Density, effective electron mass and band gap across a set of crystals that contain zirconium

We calculated the density, effective electron mass and band gap of 11 crystals that contain zirconium with AM05, running the calculations in VASP. The table gathers the results.

```
crystal,density (g/cm³),electron mass (mₑ),band gap (eV)
BaZr2SnO6 (Pmm2),6.08,0.798,2.74
ZrAl2PbO6 (P4/mmm),7.37,0.689,1.81
Li4ZrPbO6 (C2),5.61,0.684,2.57
LiZr2BiO6 (P4/mmm),6.00,0.454,1.89
LiZr2SbO6 (P4/mmm),4.98,0.450,1.54
SrZrO3 (cubic perovskite),5.31,0.489,3.29
BaSrZr2O6 (Pmm2),5.78,0.570,3.24
Zr3HfO8 (P-4m2),7.27,0.818,4.09
BaSrZr2O6 (I-42m),5.88,0.694,3.52
BaZr2PbO6 (Pmm2),7.08,0.691,3.36
Mg2ZrTiO6 (P4/mmm),3.83,0.279,1.16
```

In this table, density and effective electron mass tend to move in the same direction, with a higher density in most cases pairing with a larger effective electron mass. ZrAl2PbO6 and BaZr2SnO6 run against this tendency. ZrAl2PbO6 has the higher density of the two (7.37 g/cm³ and 6.08 g/cm³), while its effective electron mass is smaller (0.689 mₑ and 0.798 mₑ). For density, the table runs from 3.83 g/cm³ for Mg2ZrTiO6 up to 7.37 g/cm³ for ZrAl2PbO6. Averaged over the 3 crystals that contain lead, the density is 6.69 g/cm³, compared with 5.64 g/cm³ for the remaining crystals. A close match in density does not mean a close match in effective electron mass. With 6.08 g/cm³ and 6.00 g/cm³, BaZr2SnO6 and LiZr2BiO6 are nearly equal in density, yet their effective electron mass is 0.798 mₑ and 0.454 mₑ.